Calculated density of states near the Fermi level and surface energy of films that contain oxygen

The table below lists the density of states near the Fermi level and surface energy of 11 films that contain oxygen. All values were calculated with PBE in Quantum ESPRESSO 7.5.

```json
[
  {"crystal": "TiIrO4(100)", "crystal structure": "I-4m2", "film": "5.8 Å", "DOS within 0.2 eV of the Fermi level (states/eV per atom)": 0.50, "surface energy (J/m²)": 0.85},
  {"crystal": "K3PtO2(100)", "crystal structure": "P4_2/mnm", "film": "12.5 Å", "DOS within 0.2 eV of the Fermi level (states/eV per atom)": 1.47, "surface energy (J/m²)": 0.45},
  {"crystal": "YO(001)", "crystal structure": "rock salt", "film": "9.6 Å", "DOS within 0.2 eV of the Fermi level (states/eV per atom)": 0.45, "surface energy (J/m²)": 0.74},
  {"crystal": "TiTaO4(100)", "crystal structure": "I-4m2", "film": "5.9 Å", "DOS within 0.2 eV of the Fermi level (states/eV per atom)": 0.41, "surface energy (J/m²)": 0.75},
  {"crystal": "HfWO4(100)", "crystal structure": "I-4m2", "film": "8.1 Å", "DOS within 0.2 eV of the Fermi level (states/eV per atom)": 0.48, "surface energy (J/m²)": 0.90},
  {"crystal": "MnO2(001)", "crystal structure": "rutile", "film": "4.3 Å", "DOS within 0.2 eV of the Fermi level (states/eV per atom)": 0.74, "surface energy (J/m²)": 1.96},
  {"crystal": "LiTiO2(110)", "crystal structure": "P4/mmm", "film": "6.3 Å", "DOS within 0.2 eV of the Fermi level (states/eV per atom)": 0.27, "surface energy (J/m²)": 0.77},
  {"crystal": "Hf2CO(10-10)", "crystal structure": "R-3m", "film": "4.7 Å", "DOS within 0.2 eV of the Fermi level (states/eV per atom)": 0.48, "surface energy (J/m²)": 2.24},
  {"crystal": "CoPdSeO(11-20)", "crystal structure": "R3m", "film": "6.3 Å", "DOS within 0.2 eV of the Fermi level (states/eV per atom)": 0.58, "surface energy (J/m²)": 0.55},
  {"crystal": "PtIrO4(100)", "crystal structure": "P-42_1m", "film": "4.6 Å", "DOS within 0.2 eV of the Fermi level (states/eV per atom)": 0.81, "surface energy (J/m²)": 1.36},
  {"crystal": "NaTiO2(11-20)", "crystal structure": "R-3m", "film": "4.5 Å", "DOS within 0.2 eV of the Fermi level (states/eV per atom)": 0.17, "surface energy (J/m²)": 1.04}
]
```

The density of states near the Fermi level does not appear to depend in any clear way on the surface energy for these crystals. Among these crystals, 4 contain titanium. Their mean density of states near the Fermi level is 0.34 states/eV per atom, while the rest have a mean density of states near the Fermi level of 0.72 states/eV per atom. At 1.47 states/eV per atom, K3PtO2(100) tops the table in density of states near the Fermi level, while NaTiO2(11-20) sits at the bottom with 0.17 states/eV per atom.